Computed band gaps for crystals that contain caesium

Using SIESTA with LDA, I obtained the band gaps of 8 crystals that contain caesium, listed in the table below. I took the geometries from a prior relaxation with PBE. I derived the mean atomic mass from the chemical formula, not from the calculations. Measured band gaps are usually larger than those obtained with LDA.

| crystal | structure | band gap (eV) | mean atomic mass (u) |
|---|---|---|---|
| Cs2TaNbS6 | Fm-3m | 0.0 | 73 |
| CsRbFe4As4 | Cmmm | 0.0 | 74 |
| Cs2TaVS6 | Fm-3m | 0.0 | 69 |
| Cs2LiMnC6N6 | Fm-3m | 0.0 | 30 |
| Cs2GePbI6 | P4/mmm | 0.8 | 131 |
| Cs2GePbBr6 | P4/mmm | 1.0 | 103 |
| CsRbSc2Se4 | C2/m | 1.3 | 78 |
| CsBaI2Cl | P4/mmm | 3.5 | 112 |

The mean atomic mass and the band gap mostly rise together in this table: a higher mean atomic mass usually goes with a larger band gap. The tendency does not hold for Cs2GePbI6 and CsRbSc2Se4. The mean atomic mass of Cs2GePbI6 is higher (131 u, against 78 u for CsRbSc2Se4). Its band gap is smaller (0.8 eV, against 1.3 eV).